The table lists the electron affinity and ionisation energy of 6 single layers that contain sulfur. All values were calculated with PBE in PySCF 2.15.1. Relaxation of the structures was done first, with r2SCAN.

```
crystal    electron affinity (eV)  ionisation energy (eV)
Al3Se2S                      3.85                     5.8
PtSnS4                       4.73                     6.1
HfS3                         4.92                     6.1
HfPtS4                       5.20                     6.2
HfPt2SnS8                    5.18                     6.3
Bi2S3                        5.31                     6.4
```

- Where the ionisation energy is higher, the electron affinity is mostly larger too.
- HfPt2SnS8 is an exception. Its ionisation energy is higher than that of HfPtS4, 6.3 eV against 6.2 eV. Yet its electron affinity is smaller, 5.18 eV against 5.20 eV.
- The electron affinity is largest for Bi2S3 and smallest for Al3Se2S. The values are 5.31 eV and 3.85 eV.